For 9 point defects in crystals that contain molybdenum, the defect formation energy, maximum shift of a host atom, outward shift of the neighbours and gap between filled and empty levels were calculated with LDA, using SIESTA, and the results are collected in the table.

| crystal | crystal structure | defect | defect formation energy (eV) | max. shift of a host atom (Å) | mean outward shift of neighbours (Å) | gap between filled and empty levels (eV) |
|---|---|---|---|---|---|---|
| WMoO4 | P-6m2 | Mo vacancy, cell of 23 atoms | 7.01 | 0.131 | 0.09 | 0.00 |
| MoSe2 | P6_3/mmc | Mo vacancy, cell of 23 atoms | 5.14 | 0.066 | -0.07 | 0.00 |
| MoSeS | P-6m2 | Mo vacancy (next to 6 Se), cell of 23 atoms | 5.04 | 0.091 | -0.09 | 0.00 |
| Mo4TeSeS6 | Cm | S-on-Mo antisite (site 4 of 4), cell of 24 atoms | 4.64 | 0.273 | 0.09 | 0.11 |
| Mo2SeS3 | Pmn2_1 | S vacancy (site 3 of 3), cell of 23 atoms | 3.82 | 0.055 | -0.03 | 0.08 |
| Mo2TeSeS2 | P3m1 | Se vacancy, cell of 23 atoms | 3.15 | 0.100 | -0.08 | 0.00 |
| MoTe2 | P6_3/mmc | Te vacancy, cell of 23 atoms | 2.76 | 0.116 | -0.09 | 0.07 |
| MoTeSe | P-6m2 | Te vacancy, cell of 23 atoms | 2.59 | 0.149 | -0.11 | 0.14 |
| WMoSe4 | P-6m2 | Mo-on-W antisite, cell of 24 atoms | -0.49 | 0.007 | 0.00 | 0.75 |

Crystals with a larger gap between filled and empty levels tend to have a lower defect formation energy. The gap between filled and empty levels of the S-on-Mo antisite in Mo4TeSeS6 is larger than that of the Se vacancy in Mo2TeSeS2, 0.11 eV compared with 0.00 eV, and still its defect formation energy is higher: 4.64 eV for the S-on-Mo antisite in Mo4TeSeS6, 3.15 eV for the Se vacancy in Mo2TeSeS2.